Computed mean nearest-neighbour distance, Debye temperature and Poisson's ratio, crystals of space group Cm

Included here are 13 crystals of space group Cm, each with its mean nearest-neighbour distance, Debye temperature and Poisson's ratio. The calculations were carried out in SevenNet at the SevenNet-l3i5 level.

```
crystal         mean nearest-neighbour distance (Å)  elastic Debye temperature (K)  Poisson's ratio
Zr2Si2SO7                                     1.757                          504.9            0.287
MgZnSi2O6                                     1.775                          536.5            0.362
MgCoCu2O4                                     1.962                          289.4            0.403
MgCuO2                                        1.967                          327.0            0.406
ZrHfPb2O6                                     2.127                          333.6            0.306
AlGa5P5N                                      2.250                          390.6            0.294
TaWMoAsP2                                     2.487                          350.5            0.324
TaNbP2                                        2.534                          441.9            0.292
Al2In4As5P                                    2.558                          259.3            0.301
WMoSi2Ge2                                     2.662                          413.5            0.318
GaNiAgPd                                      2.668                          204.5            0.423
AlGa2Cd3Bi3Te3                                2.779                          141.9            0.353
AlIn4Sb5                                      2.798                          162.6            0.347
```

At 536.5 K, the Debye temperature of MgZnSi2O6 is the highest in the table, whereas that of AlGa2Cd3Bi3Te3, at 141.9 K, is the lowest. Sorting the table by mean nearest-neighbour distance shows that the Debye temperature is mostly lower where the mean nearest-neighbour distance is larger, though not in every case.

One counter-example is TaNbP2, whose mean nearest-neighbour distance of 2.534 Å is larger than the 1.962 Å of MgCoCu2O4. Even so, its Debye temperature is higher, at 441.9 K compared with 289.4 K. Likewise, WMoSi2Ge2 has a larger mean nearest-neighbour distance than MgCuO2 (2.662 Å versus 1.967 Å), whilst its Debye temperature is higher (413.5 K versus 327.0 K). The 3 crystals that contain silicon have a mean Debye temperature of 485.0 K. For the remaining entries the mean is 290.1 K.

Not every crystal in this data set has necessarily been made. The calculations do not settle that question, and some entries are purely theoretical.